# Table of maximum shift of a host atom and defect formation energy for indium vacancies

The table lists the maximum shift of a host atom and defect formation energy of 11 indium vacancies. All values were calculated with r2SCAN in the unnamed code.

```
crystal,crystal structure,defect,max. shift of a host atom (Å),defect formation energy (eV)
In7SbAs6,I-4m2,"In vacancy (site 4 of 4), cell of 27 atoms",0.74,2.883
In3Cu8Sn,R3m,"In vacancy (next to 12 Cu, 1 In and 3 Sn), cell of 35 atoms",0.46,0.419
In6As5P,Cm,"In vacancy (site 5 of 6), cell of 35 atoms",0.32,3.987
ScInCu,P6_3/mmc,"In vacancy, cell of 35 atoms",0.28,2.246
In3Te4,Fd-3m,"In vacancy (4-fold site), cell of 27 atoms",0.22,-0.050
GaIn3N4,P-43m,"In vacancy, cell of 31 atoms",0.19,6.161
InN,rock salt,"In vacancy, cell of 31 atoms",0.16,4.578
InCu3O2,R-3m,"In vacancy, cell of 23 atoms",0.07,0.677
GaInTe2,P4/mmm,"In vacancy, cell of 31 atoms",0.05,0.521
Al2GaInN4,P-42m,"In vacancy, cell of 63 atoms",0.05,5.774
Zr2InC,P6_3/mmc,"In vacancy, cell of 31 atoms",0.03,2.806
```

Sorting by defect formation energy gives no clear order in the maximum shift of a host atom. Of all entries, the In vacancy in In7SbAs6 has the largest maximum shift of a host atom: 0.74 Å. At the other end is the In vacancy in Zr2InC, with 0.03 Å. Split the table. The 3 crystals that contain gallium average 0.10 Å in maximum shift of a host atom. The others average 0.29 Å. The defects have no charge, and the pure elements serve as the source and sink of atoms.